### Data set: density of states near the Fermi level and lattice parameter a of crystals of space group P3m1 that contain carbon

The data set covers 21 crystals of space group P3m1 that contain carbon. Their density of states near the Fermi level and lattice parameter a are computed values, from r2SCAN+rVV10 calculations run in the unnamed plane-wave code.

| crystal | DOS within 0.2 eV of the Fermi level (states/eV per atom) | a (Å) |
|---|---|---|
| Cr3RuCN3 | 0.70 | 2.7250 |
| SiC | 0.23 | 2.7339 |
| Si2SnC3 | 0.14 | 2.8794 |
| Si3GeSnC3 | 0.13 | 3.3671 |
| SiPb3C2 | 0.26 | 3.3253 |
| V3RuCN3 | 0.57 | 2.7804 |
| AlBCS | 0.27 | 2.8813 |
| NbSi2C3 | 0.35 | 2.8682 |
| Si2Ge2PbC | 0.22 | 3.2269 |
| TaSi3Ge2C2 | 0.34 | 2.9990 |
| Si3Ge2PbC2 | 0.15 | 3.1788 |
| SiGe3C2 | 0.26 | 3.0452 |
| TiSi2C3 | 0.35 | 2.8555 |
| WSiC2 | 0.36 | 3.0863 |
| Si5GeC4 | 0.16 | 3.0408 |
| HfSi3Ge2C2 | 0.26 | 3.2057 |
| TiSi3SnC3 | 0.21 | 3.1747 |
| HfSi2C3 | 0.28 | 2.9122 |
| SrGeCO | 0.93 | 3.8499 |
| Si2GeC3 | 0.15 | 2.8052 |
| Zr2TaSiC4 | 0.38 | 3.3986 |

Across the set, density of states near the Fermi level ranges from 0.13 states/eV per atom for Si3GeSnC3 to 0.93 states/eV per atom for SrGeCO. Across these entries, density of states near the Fermi level does not follow lattice parameter a in any obvious way. Taking only the 17 crystals that contain silicon, the mean density of states near the Fermi level comes to 0.25 states/eV per atom. The other crystals give a mean of 0.62 states/eV per atom. V3RuCN3 (2.7804 Å) and Si2GeC3 (2.8052 Å) are almost matched in lattice parameter a, yet their density of states near the Fermi level differs noticeably, at 0.57 states/eV per atom and 0.15 states/eV per atom respectively.